Minimum direct gaps of crystals of space group Imm2

Calculated with r2SCAN in VASP, the minimum direct gaps of 11 crystals of space group Imm2 are summarized in the following table. For the geometries, we relied on an earlier relaxation with PBE. Only the mean atomic mass is derived from the formula, not from the calculations.

<table>
<tr><th>crystal</th><th>minimum direct gap (eV)</th><th>mean atomic mass (u)</th></tr>
<tr><td>GaIn2As2P</td><td>0.2</td><td>80</td></tr>
<tr><td>Ga2In3As2P3</td><td>0.6</td><td>73</td></tr>
<tr><td>Si2Sn</td><td>0.9</td><td>58</td></tr>
<tr><td>Al7Sb4P3</td><td>1.0</td><td>55</td></tr>
<tr><td>GaIn2P3</td><td>1.1</td><td>65</td></tr>
<tr><td>Al2B3PN4</td><td>1.4</td><td>17</td></tr>
<tr><td>YSc2In2N5</td><td>1.4</td><td>48</td></tr>
<tr><td>Al5SbAs3P</td><td>1.5</td><td>51</td></tr>
<tr><td>SrTiAl2O6</td><td>2.4</td><td>29</td></tr>
<tr><td>NaNO2</td><td>3.0</td><td>17</td></tr>
<tr><td>KLaZr2O6</td><td>4.2</td><td>46</td></tr>
</table>

Crystals with a higher mean atomic mass tend to have a smaller minimum direct gap. For KLaZr2O6 and Al2B3PN4, the trend does not hold: the mean atomic mass is 46 u for KLaZr2O6 and 17 u for Al2B3PN4, whereas the minimum direct gap is 4.2 eV and 1.4 eV, respectively, so the minimum direct gap of KLaZr2O6 is larger. The 3 crystals that contain oxygen have a mean minimum direct gap of 3.2 eV, compared with 1.0 eV for the rest.

Whether each of these crystals can actually be made is not established by such calculations. Some are known only on paper.